Surface energy, ionisation energy and band gap for a set of films with (100) faces

For 14 films with (100) faces we calculated the surface energy, ionisation energy and band gap with PBEsol, using GPAW 26.7.0, and collected the results in the table below.

```
crystal	crystal structure	film	surface energy (J/m²)	ionisation energy (eV)	band gap (eV)
RbTlO(100)	P4/nmm	7.6 Å	0.1	3.6	0.80
LiBiTeSe(100)	Pmn2_1	4.4 Å	0.2	4.9	1.22
AlGaInBiSb4(100)	I-4	12.8 Å	0.3	4.9	0.58
LiGaSeS(100)	Pmn2_1	7.8 Å	0.3	6.0	2.13
HgSO4(100)	Pmn2_1	13.1 Å	0.3	7.6	1.64
CdSO4(100)	Pmn2_1	13.0 Å	0.4	7.7	2.97
In3Sb2As(100)	I-4m2	4.5 Å	0.4	4.8	0.86
Al4GaSb5(100)	Imm2	4.4 Å	0.5	5.1	1.31
Mg3Se2S(100)	I-4m2	6.2 Å	0.6	5.9	2.62
ZrGeO4(100)	C2/m	16.9 Å	0.6	6.8	3.39
Al2AsP(100)	Pmn2_1	3.9 Å	0.7	5.9	2.02
HfTiO4(100)	C2/m	15.0 Å	1.3	6.1	1.96
ZrO2(100)	Pca2_1	10.5 Å	1.4	7.3	3.51
Si3GeC2(100)	Imm2	6.4 Å	1.6	5.1	0.34
```

The band gap ranges from 0.34 eV for Si3GeC2(100) to 3.51 eV for ZrO2(100). As a rule, the band gap is larger where the ionisation energy is higher. This is a tendency, not a strict law. Compare HgSO4(100) with Mg3Se2S(100). Although HgSO4(100) has the higher ionisation energy (7.6 eV, against 5.9 eV), its band gap of 1.64 eV is smaller than the 2.62 eV of Mg3Se2S(100). Averaging the band gap over the 3 crystals that contain antimony gives 0.92 eV. The same average over the other crystals gives 2.05 eV.